The table lists the density of states near the Fermi level and change in volume per atom of 12 point defects in crystals that contain titanium. All values were calculated with LDA in CP2K.

| crystal | crystal structure | defect | DOS within 0.4 eV of the Fermi level (states/eV per atom) | change in volume (%) |
|---|---|---|---|---|
| TiTe2 | CdI2 type | 25% Bi, −1.6% biaxial strain in the (0001) plane | 0.5 | 1.344 |
| TiH2 | I4/mmm | 12.5% O | 0.3 | 6.242 |
| Ti2SiGe | C2/m | 25% As | 0.6 | 2.154 |
| Ti4Ni4Si3Ge | Pm | 25% Sc | 0.6 | 2.931 |
| TiS2 | CdI2 type | 25% Sc, +3% biaxial strain in the (0001) plane | 0.2 | -0.130 |
| ZrTiN2 | Cmmm | 12.5% Sn | 0.4 | 2.001 |
| ZrTi3N4 | Cmmm | 25% O | 0.4 | 0.872 |
| ZrTi3Si3Ge | Pm | 16.7% Sb, +2.4% biaxial strain in the (001) plane | 0.5 | 2.196 |
| TiCrP | P-62m | 11.1% As | 0.6 | 1.294 |
| TiMoSi2 | Pmn2_1 | 12.5% Zr | 0.6 | 1.376 |
| Ti2Sn2Te3S5 | Pm | 10% Cl | 0.4 | 2.001 |
| ZrTiSe4 | P2/m | 6.25% Bi, −1.5% biaxial strain in the (100) plane | 0.4 | 1.580 |

Of all crystals listed, TiH2 with 12.5% O has the largest change in volume per atom (6.242 %). TiS2 with 25% Sc has the smallest change in volume per atom (-0.130 %). Change in volume per atom and density of states near the Fermi level show no clear relation in this table.